The formation energy and band gap of crystals that contain sulfur

We calculate the formation energy and band gap of 9 crystals that contain sulfur with PBE, using GPAW 26.7.0, and collect the values in the table below.

```
crystal     structure  formation energy (eV/atom)  band gap (eV)
ZnAl2S4        spinel                       -1.03           2.48
Li3PSe2S2     P-42_1m                       -0.85           1.99
ZnCd2Se2S          Cm                       -0.67           0.78
SnAs2S4          Pnma                       -0.21           0.70
In2Ag2SeS3         C2                       -0.44           0.22
Ga3InGe2S8       C222                       -0.33           0.00
Sr2TaS2O2        Imm2                       -2.13           0.00
Cd3Te2S        I4/mmm                       -0.32           0.00
Ca2ZrVS6        P-3m1                       -1.35           0.00
```

Comparing the band gap with the formation energy, we see no consistent pattern in this table.